Calculated with r2SCAN in GPAW 26.7.0, the density and maximum zone-centre phonon frequency without LO shift of 6 crystals with the spinel structure are collected in the table below.

```
crystal  density (g/cm³)  max. phonon at Γ, no LO shift (cm⁻¹)
CaY2Se4             4.13                                223.22
Y2ZnSe4             4.95                                240.88
MgIn2S4             4.04                                357.41
CaAl2S4             2.50                                399.65
MgAl2S4             2.59                                422.63
ZnAl2S4             3.27                                441.72
```

Taken over the whole table, a lower maximum zone-centre phonon frequency without LO shift is mostly found together with a higher density. An exception is ZnAl2S4 against CaAl2S4: ZnAl2S4 has the higher density of the two (3.27 g/cm³ against 2.50 g/cm³), yet its maximum zone-centre phonon frequency without LO shift of 441.72 cm⁻¹ is higher than that of CaAl2S4 (399.65 cm⁻¹). The highest density in the table belongs to Y2ZnSe4 (4.95 g/cm³), the lowest to CaAl2S4 (2.50 g/cm³). The 3 crystals that contain aluminium have a mean density of 2.79 g/cm³, the others one of 4.37 g/cm³.